### Minimum direct gaps of crystals that contain fluorine: calculated values

This table holds calculated minimum direct gaps for 6 crystals that contain fluorine. The calculations used DD-r2SCANH and were run in VASP. The crystal structures used here had been relaxed beforehand with r2SCAN. The mean atomic mass in the table is not a result of the calculations. It follows from the formula of each crystal.

| crystal | structure | mean atomic mass (u) | minimum direct gap (eV) |
|---|---|---|---|
| BaSrCu2S2F2 | P4mm | 56.8 | 3.483 |
| MgF2 | rutile | 20.8 | 13.669 |
| Sr2CdSe2F2 | P-4m2 | 69.1 | 3.833 |
| Ca2CdSe2F2 | P-4m2 | 55.5 | 3.825 |
| Ba2CdSe2F2 | P-4m2 | 83.3 | 3.736 |
| CaF2 | fluorite | 26.0 | 13.033 |

The largest minimum direct gap in the table belongs to MgF2 (13.669 eV), the smallest to BaSrCu2S2F2 (3.483 eV). Where the minimum direct gap is larger, the mean atomic mass is mostly lower. Sr2CdSe2F2 does not follow this: its minimum direct gap is larger than that of BaSrCu2S2F2 (3.833 eV against 3.483 eV), yet its mean atomic mass is higher (69.1 u against 56.8 u).